Density of states near the Fermi level and maximum atomic spin moment of films that contain iron

The table below gives density of states near the Fermi level and maximum atomic spin moment for 9 films that contain iron, all calculated with PBE+rVV10L using VASP 6.6.1. Structure relaxation was done earlier with PBE, and I kept those structures here.

| crystal | crystal structure | film | DOS within 0.2 eV of the Fermi level (states/eV per atom) | max. spin moment of an atom (μB) |
|---|---|---|---|---|
| Mn3Al5Fe2Ge5(100) | – | 10 Å, Fe at the surface | 0.537 | 2.35 |
| CrFeBP(100) | Pmn2_1 | 6.8 Å | 0.692 | 2.23 |
| AlFe(110) | CsCl type | 10.2 Å | 1.018 | 1.99 |
| Fe2Co3Pt(100) | – | 8 Å, Pt at the surface | 1.067 | 2.79 |
| FeCo(100) | – | 8 Å, Fe at the surface | 1.077 | 2.92 |
| Fe2NiRu(110) | – | 8 Å, Ni at the surface | 1.247 | 3.11 |
| Fe2RuOs(110) | – | 8 Å, Os at the surface | 1.323 | 2.72 |
| Fe2RhRu(110) | – | 8 Å, Rh at the surface | 1.493 | 3.08 |
| FeRu(110) | – | 8 Å, Ru at the surface | 1.525 | 2.85 |

On the whole, maximum atomic spin moment rises with density of states near the Fermi level in this table, with some exceptions. One case against the trend: for FeRu(110) the density of states near the Fermi level is 1.525 states/eV per atom and the maximum atomic spin moment is 2.85 μB, for Fe2NiRu(110) the density of states near the Fermi level is 1.247 states/eV per atom and the maximum atomic spin moment is 3.11 μB. The higher density of states near the Fermi level here comes with the smaller maximum atomic spin moment.

Mean maximum atomic spin moment: 2.94 μB for the 4 crystals that contain ruthenium, 2.46 μB for all others. The largest maximum atomic spin moment in the table belongs to Fe2NiRu(110) (3.11 μB), the smallest to AlFe(110) (1.99 μB).